We calculated formation energy and volume per atom for 16 crystals that contain aluminium with PBE, using VASP 6.6.1. The table gives the results. Mean atomic masses are taken from the formulas, not from the calculations.

| crystal | structure | formation energy (eV/atom) | mean atomic mass (u) | volume per atom (Å³) |
|---|---|---|---|---|
| ZrAlN | P31m | −0.667 | 44 | 13.70 |
| ScAlO3 | P3m1 | −3.124 | 24 | 11.76 |
| Al8As5P3 | Cm | −0.533 | 43 | 22.49 |
| Al8Bi4AsP3 | R3m | −0.147 | 76 | 26.84 |
| Al6BiSb5 | P-4m2 | −0.125 | 82 | 30.72 |
| Y2Al2SiGe | C2/m | −0.655 | 55 | 20.09 |
| Al4Co3Pt | P4/mmm | −0.679 | 60 | 12.38 |
| Pr2Al2Co15 | R-3m | −0.109 | 64 | 13.29 |
| Ba7V2Al11 | P-3m1 | −0.077 | 68 | 27.23 |
| LaScAl2O6 | R32 | −3.199 | 33 | 10.52 |
| Al3CoRu2 | Pmmm | −0.632 | 57 | 12.98 |
| AlGa3SbAs2P | Pm | −0.310 | 67 | 24.47 |
| GaAlN2 | F-43m | −0.920 | 31 | 11.20 |
| Y6Mn7Al16 | I4/mmm | −0.333 | 47 | 17.69 |
| AlNi3Au | P2_13 | −0.130 | 80 | 13.16 |
| Al2NiRu | P4mm | −0.679 | 53 | 12.90 |

Ba7V2Al11 has the highest formation energy in the table, −0.077 eV/atom. The lowest formation energy, −3.199 eV/atom, belongs to LaScAl2O6. Crystals with a higher formation energy mostly have a higher mean atomic mass. The trend does not hold for Al8As5P3 and Al4Co3Pt. With −0.533 eV/atom against −0.679 eV/atom, the formation energy of Al8As5P3 is higher, while its mean atomic mass, 43 u against 60 u, is lower.